For 10 crystals that contain tin, the elastic constant C12 and volume per atom were calculated with PET-OMat-S using UPET 0.3.1, and the results are given in the following table. The mean atomic mass did not come from the calculations. It was obtained directly from the formula of each crystal.

| crystal | structure | C12 (GPa) | mean atomic mass (u) | volume per atom (Å³) |
|---|---|---|---|---|
| K4SnP2 | R-3m | 9.0 | 48.15 | 38.1 |
| Si11Sn | P-4m2 | 28.3 | 35.64 | 21.5 |
| InCu6Sn | Fm-3m | 94.7 | 76.85 | 14.4 |
| KSnF3 | cubic perovskite | 21.9 | 42.96 | 21.1 |
| Mg2SiSnN4 | I-4 | 89.5 | 31.43 | 12.5 |
| In7Pd2Sn3 | P3m1 | 44.1 | 114.39 | 26.3 |
| Au3Pd3Sn2 | R3m | 108.3 | 143.45 | 18.1 |
| CuAgPtSn | F-43m | 121.0 | 121.30 | 16.8 |
| Si5SnN8 | R-3m | 124.7 | 26.51 | 9.3 |
| AgAuSn2 | P-6m2 | 61.0 | 135.56 | 24.0 |

- The elastic constant C12 ranged from 9.0 GPa for K4SnP2 to 124.7 GPa for Si5SnN8.
- The elastic constant C12 and the volume per atom generally moved in opposite directions: a higher elastic constant C12 mostly went with a smaller volume per atom.
- One exception was In7Pd2Sn3, whose elastic constant C12 of 44.1 GPa was higher than the 21.9 GPa of KSnF3, while its volume per atom, 26.3 Å³, was larger than that of KSnF3, 21.1 Å³.
- Au3Pd3Sn2 and Mg2SiSnN4 formed another exception. Even though Au3Pd3Sn2 showed a higher elastic constant C12 than Mg2SiSnN4 (108.3 GPa and 89.5 GPa), the volume per atom calculated for Au3Pd3Sn2, 18.1 Å³, was larger than the 12.5 Å³ calculated for Mg2SiSnN4.